## Table of crystals that contain selenium with density, maximum zone-centre phonon frequency without LO shift and mean nearest-neighbour distance

Here are 10 crystals that contain selenium with their density, maximum zone-centre phonon frequency without LO shift and mean nearest-neighbour distance. These values come from PET-OMAD-S calculations run in UPET 0.3.1. Unlike the other columns, the mean atomic mass is simply worked out from the formula.

| crystal | structure | density (g/cm³) | mean atomic mass (u) | max. phonon at Γ, no LO shift (cm⁻¹) | mean nearest-neighbour distance (Å) |
|---|---|---|---|---|---|
| Hg5Te4Se | I4/mmm | 10.1 | 159.2 | 139.4 | 2.8985 |
| Pb4Se3S | P4/mmm | 8.2 | 137.2 | 165.7 | 2.9988 |
| TeSe | P4/mmm | 6.5 | 103.3 | 136.6 | 2.9398 |
| BeCd4Te3Se2 | Imm2 | 5.7 | 99.9 | 439.0 | 2.6258 |
| WSnSe5 | I4mm | 3.7 | 99.6 | 310.3 | 2.4458 |
| Te2Se7 | P1 | 5.8 | 89.8 | 214.4 | 2.5102 |
| TaVSe5 | Pm | 5.3 | 89.5 | 395.2 | 2.3572 |
| SiSe2 | P4_12_12 | 4.1 | 62.0 | 461.8 | 2.2749 |
| ZnSe2C2 | Pc | 5.4 | 49.5 | 963.3 | 1.8201 |
| KLiSe | P4/nmm | 2.9 | 41.7 | 362.4 | 2.8493 |

On the whole, maximum zone-centre phonon frequency without LO shift and mean nearest-neighbour distance move in opposite directions here. Where the maximum zone-centre phonon frequency without LO shift is higher, the mean nearest-neighbour distance is usually smaller. For BeCd4Te3Se2 and WSnSe5, the maximum zone-centre phonon frequency without LO shift is 439.0 cm⁻¹ and 310.3 cm⁻¹, and the mean nearest-neighbour distance is 2.6258 Å and 2.4458 Å. Here the crystal with the higher maximum zone-centre phonon frequency without LO shift has the larger mean nearest-neighbour distance, against the tendency. Of all the entries, TeSe has the lowest maximum zone-centre phonon frequency without LO shift (136.6 cm⁻¹), while ZnSe2C2 has the highest (963.3 cm⁻¹).